For 7 crystals with the spinel structure, lattice parameter a and density were calculated with PET-OMat-S in UPET, and the table gives the results. Mean atomic mass needs no calculation and is derived from the formula.

```
crystal	mean atomic mass (u)	a (Å)	density (g/cm³)
Y2CdS4	59.8	11.2943	3.86
MgCr2S4	36.6	10.2030	3.21
TiFe2O4	31.9	8.6311	4.62
MgCr2O4	27.5	8.4864	4.18
ZnCu2O4	36.6	8.3936	5.76
Ti2AlO4	26.7	8.3610	4.24
Fe2SiO4	29.1	8.3241	4.69
```

Y2CdS4 has the largest lattice parameter a in the table, 11.2943 Å. The smallest belongs to Fe2SiO4, with 8.3241 Å. Density and lattice parameter a tend to move in opposite directions in this table. Y2CdS4 and MgCr2S4 go against this tendency. The density of Y2CdS4 is 3.86 g/cm³ and that of MgCr2S4 is 3.21 g/cm³, but the lattice parameter a of Y2CdS4, 11.2943 Å, is larger than that of MgCr2S4, 10.2030 Å.